Table of surface energy and mean nearest-neighbour distance for films with (100) faces that contain copper

Listed here are 19 films with (100) faces that contain copper with their surface energy and mean nearest-neighbour distance. These are calculated values, obtained with PBE in the unnamed plane-wave code, not measurements.

| crystal | crystal structure | film | surface energy (J/m²) | mean nearest-neighbour distance (Å) |
|---|---|---|---|---|
| AlCu(100) | C2/m | 18.9 Å | 1.322 | 2.473 |
| BaSrCuO3(100) | Pmmn | 3.7 Å | 0.645 | 2.119 |
| CuAsS(100) | Pnma | 17.1 Å | 0.329 | 2.277 |
| CuAuSn4Bi4(100) | C2 | 9.9 Å | 0.321 | 2.749 |
| Al6CuPt2(100) | I4/mmm | 6.2 Å | 1.325 | 2.510 |
| Cu3Sb(100) | Pmmn | 4.3 Å | 0.773 | 2.573 |
| CuAuSn8(100) | C222 | 13.3 Å | 0.513 | 2.744 |
| Cu2GeSe3(100) | Imm2 | 8.1 Å | 0.262 | 2.380 |
| GdCuAs2(100) | P4/nmm | 7.9 Å | 0.998 | 2.565 |
| CoCu(100) | C2/m | 8.2 Å | 1.711 | 2.431 |
| Al2Cu(100) | I4/mcm | 15.2 Å | 1.329 | 2.512 |
| Al4Cu3(100) | C2/m | 8.8 Å | 1.015 | 2.588 |
| SrCu2O3(100) | Pmmn | 8.0 Å | 0.706 | 1.990 |
| AlCuAg(100) | I4mm | 14.2 Å | 1.250 | 2.602 |
| Cu3Se2(100) | P-42_1m | 12.8 Å | 0.884 | 2.381 |
| Nd2CuO4(100) | I4/mmm | 3.9 Å | 0.891 | 2.095 |
| LaCu2Si2(100) | I4/mmm | 8.3 Å | 1.433 | 2.529 |
| CuAgAs2S2(100) | Pmn2_1 | 7.8 Å | 0.317 | 2.297 |
| Cu5Pt(100) | C2/m | 12.9 Å | 1.316 | 2.589 |

Among these crystals the mean nearest-neighbour distance is largest for CuAuSn4Bi4(100) and smallest for SrCu2O3(100), with values of 2.749 Å and 1.990 Å. Sorting the table by the surface energy leaves the mean nearest-neighbour distance without any clear pattern.